For 13 crystals of space group Cm that contain sulfur, the minimum direct gaps were calculated in VASP with r2SCAN, and the table collects the results. The geometries used here came from an earlier relaxation with PBE. Unlike the other columns, the mean atomic mass was fixed by the formula alone.

```
crystal      minimum direct gap (eV)  mean atomic mass (u)
Ge2Bi2Te4S                      0.36                 122.9
SnPbTeS                         0.54                 121.4
SnPb2SeS2                       0.57                 112.7
Sn2Pb3SeS4                      0.30                 106.6
In4Te2SeS                       0.72                 103.2
KNaPt4Se3S3                     1.17                  98.0
Cd2SeS                          1.19                  84.0
La4S5O                          2.74                  73.2
Y4S5O                           2.63                  53.2
AlGa2InS6                       1.80                  47.4
AlGa3S6                         1.63                  42.9
Mg3ZnS4                         3.39                  33.3
Ti2Si2SN4O                      2.43                  25.6
```

The minimum direct gap ranged from 0.30 eV for Sn2Pb3SeS4 to 3.39 eV for Mg3ZnS4. On the whole, the minimum direct gap fell as the mean atomic mass rose, though not in every case. A counterexample was La4S5O compared with AlGa3S6. Its mean atomic mass of 73.2 u exceeded the 42.9 u of AlGa3S6, but its minimum direct gap of 2.74 eV was larger than the 1.63 eV of AlGa3S6. For the crystals that contain oxygen, 3 in all, the mean minimum direct gap came to 2.60 eV. The others averaged 1.17 eV.